**Minimum optical phonon frequency, lattice parameter a and density of crystals of the Cu3Au type**

AM05 calculations in VASP 6.6.1 give the minimum optical phonon frequency, lattice parameter a and density of the 8 crystals of the Cu3Au type listed here.

```
crystal	min. optical phonon at Γ (cm⁻¹)	a (Å)	density (g/cm³)
Ir3Pb	71.9	3.99	20.522
GaIr3	87.4	3.83	19.137
InIr3	101.2	3.93	18.912
AlIr3	102.5	3.81	18.053
LaPd3	104.2	4.15	10.664
Co3Pt	124.1	3.60	13.253
Al3Co	157.8	3.76	4.365
ZrNi3	160.4	3.69	8.811
```

A higher density tends to go with a lower minimum optical phonon frequency. One exception is Co3Pt. Its density is higher than that of LaPd3, 13.253 g/cm³ against 10.664 g/cm³, but its minimum optical phonon frequency is higher, 124.1 cm⁻¹ against 104.2 cm⁻¹. In the series AlIr3 102.5 cm⁻¹, GaIr3 87.4 cm⁻¹, InIr3 101.2 cm⁻¹, one element moves down its group, but the minimum optical phonon frequency does not change in one direction throughout. The mean minimum optical phonon frequency is 90.8 cm⁻¹ among the 4 crystals that contain iridium and 136.6 cm⁻¹ among the rest. ZrNi3 has the highest minimum optical phonon frequency, 160.4 cm⁻¹, and Ir3Pb the lowest, 71.9 cm⁻¹.